Crystals that contain sodium: band gap and Debye temperature

Below, 8 crystals that contain sodium are listed together with their band gap and Debye temperature. All values were computed in GPAW 26.7.0 with PBEsol.

```
crystal,structure,band gap (eV),elastic Debye temperature (K)
K2NaAlF6,Fm-3m,7.0,440
CsNaGeF6,F-43m,5.8,213
NaLiY2Se4,C2/m,1.6,281
NaIn3,Cu3Au type,0.0,175
NaAuTe,P6_3/mmc,0.0,152
Na2AgSn,F-43m,0.0,212
Na2AuSn,F-43m,0.0,189
Na2GaIn,F-43m,0.0,212
```

The Debye temperature ranges from 152 K for NaAuTe to 440 K for K2NaAlF6. Band gap and Debye temperature are positively correlated in this set: crystals whose band gap is larger mostly have a higher Debye temperature. The trend does not hold for CsNaGeF6 and NaLiY2Se4. Although the band gap of CsNaGeF6, 5.8 eV, is larger than that of NaLiY2Se4, 1.6 eV, the Debye temperature of CsNaGeF6 (213 K) is lower than that of NaLiY2Se4 (281 K).